The maximum atomic spin moment and minimum optical phonon frequency of 16 crystals that contain manganese are tabulated below. I obtained them from calculations with PBEsol, carried out in VASP.

<table>
<tr><th>crystal</th><th>max. spin moment of an atom (μB)</th><th>min. optical phonon at Γ (cm⁻¹)</th></tr>
<tr><td>MnFeCo2 (P2/m)</td><td>2.4</td><td>162.17</td></tr>
<tr><td>MnCoTe (half-Heusler)</td><td>3.4</td><td>185.28</td></tr>
<tr><td>NbMnO4 (Cmmm)</td><td>3.5</td><td>82.62</td></tr>
<tr><td>MgMnO3 (I4/mcm)</td><td>2.5</td><td>-262.05</td></tr>
<tr><td>Mn2ZnAl (P4/mmm)</td><td>2.5</td><td>177.25</td></tr>
<tr><td>MnInH3 (R3m)</td><td>1.1</td><td>90.58</td></tr>
<tr><td>SmMn2Si2 (I4/mmm)</td><td>5.2</td><td>152.74</td></tr>
<tr><td>Mn2TeSe (P-4m2)</td><td>4.3</td><td>45.30</td></tr>
<tr><td>Mn3Si (P6_3/mmc)</td><td>1.3</td><td>146.99</td></tr>
<tr><td>NbMnO4 (I-4m2)</td><td>3.5</td><td>128.58</td></tr>
<tr><td>MnAlNiAu (Pmmm)</td><td>3.1</td><td>64.11</td></tr>
<tr><td>YMnGa (P4/nmm)</td><td>2.5</td><td>106.68</td></tr>
<tr><td>MnAlCd2 (Heusler)</td><td>3.5</td><td>113.01</td></tr>
<tr><td>MnNiRuGe (F-43m)</td><td>3.3</td><td>176.70</td></tr>
<tr><td>MnAlNiRh (Pmmm)</td><td>3.5</td><td>162.00</td></tr>
<tr><td>MnAl2Ni3 (P4/mmm)</td><td>3.4</td><td>140.80</td></tr>
</table>

- Comparing minimum optical phonon frequency with maximum atomic spin moment across these crystals gives no recognisable trend.
- Mean minimum optical phonon frequency: -16.95 cm⁻¹ for the 3 crystals that contain oxygen, 132.59 cm⁻¹ for the others.
- The minimum optical phonon frequency ranges from -262.05 cm⁻¹ for MgMnO3 to 185.28 cm⁻¹ for MnCoTe.

Reading the phonon frequencies: I have written imaginary frequencies with a minus sign, and any such frequency shows that the structure is not stable in this form.